We calculated the band gaps of 10 crystals of space group Pc that contain oxygen with HSE06, using VASP, and the results are given below. The structures had been relaxed beforehand with PBEsol. The mean atomic mass was not a calculated result but followed from the formula. Calculations of this kind do not tell whether every crystal here can be made. Some of them exist only on paper.

```
crystal    mean atomic mass (u)  band gap (eV)
ZrSnO4                     45.7           4.76
ScNbO4                     33.6           4.09
NaAgI2O6                   48.1           3.49
NaCuI2O6                   43.6           2.25
Ag2HgSiO4                  63.6           1.08
ScTaO4                     48.3           4.52
NaLiB2O4                   14.4           6.75
ZrTiO4                     33.8           4.48
NaLiI2O6                   38.0           3.44
ZrHfO4                     55.6           5.72
```

We saw no clear link between the mean atomic mass and the band gap of these crystals. For the crystals that contain iodine, 3 in all, the mean band gap came to 3.06 eV. The others averaged 4.49 eV. For band gap, the extremes were NaLiB2O4 at 6.75 eV and Ag2HgSiO4 at 1.08 eV.